### Computed band gap, Debye temperature and shear modulus of crystals of three elements

The following table gives calculated band gap, Debye temperature and shear modulus for 11 crystals of three elements. The calculations used r2SCAN+rVV10 as implemented in VASP 6.6.1.

```
crystal,band gap (eV),elastic Debye temperature (K),shear modulus (GPa)
Cd4Se3S (P3m1),1.090,181.09,14.3
HgCdTe2 (P4/mmm),0.000,181.43,23.0
PtTeSe (P3m1),0.000,218.37,34.2
RbCdCl3 (cubic perovskite),2.529,236.20,16.8
KTaSe3 (cubic perovskite),0.000,282.18,37.0
MgSnSe2 (P4/mmm),0.000,297.28,35.0
LaRh3B (Pm-3m),0.000,355.18,69.3
HfRh3B (Pm-3m),0.000,428.34,114.7
Si5Ge2C (P-42m),0.000,593.23,77.0
SrMnO3 (cubic perovskite),0.821,701.25,128.8
YScN2 (P4/mmm),0.409,739.37,144.4
```

Of all entries, the highest shear modulus belongs to YScN2 (144.4 GPa) and the lowest shear modulus to Cd4Se3S (14.3 GPa). Where the Debye temperature is higher, the shear modulus is usually higher too.

RbCdCl3 has a higher Debye temperature than HgCdTe2 (236.20 K against 181.43 K), yet its shear modulus is lower, at 16.8 GPa against 23.0 GPa. A mean shear modulus of 18.0 GPa applies to the 3 crystals that contain cadmium, while the rest average 80.0 GPa.